# Crystals of space group P-3m1: density, elastic constant C12 and elastic constant C13

For this part of the report, 7 crystals of space group P-3m1 were calculated with PET-MAD-S 1.6 in UPET, and their density, elastic constant C12 and elastic constant C13 are given in the table. The mean atomic mass was not calculated in the runs. It was worked out from the chemical formula.

```
crystal,density (g/cm³),mean atomic mass (u),C12 (GPa),C13 (GPa)
Na2PtSi2,3.423,59,19,8.68
Re2MoO9,6.379,51,128,188.72
LiCu3Si2,4.955,42,125,58.40
CaPb2Sb2,6.819,140,49,25.26
InAu3Pd4,12.111,141,139,101.27
NbRuN2,8.623,55,477,89.62
YGe2Pb2,7.538,130,27,19.47
```

When the crystals were compared, those with a higher elastic constant C12 mostly also had a higher elastic constant C13. This did not hold for NbRuN2 and Re2MoO9. The elastic constant C12 of NbRuN2 was higher, 477 GPa against 128 GPa, yet its elastic constant C13 was lower, 89.62 GPa against 188.72 GPa. The highest elastic constant C13 in the table was found for Re2MoO9, at 188.72 GPa, while the lowest elastic constant C13 was that of Na2PtSi2, at 8.68 GPa.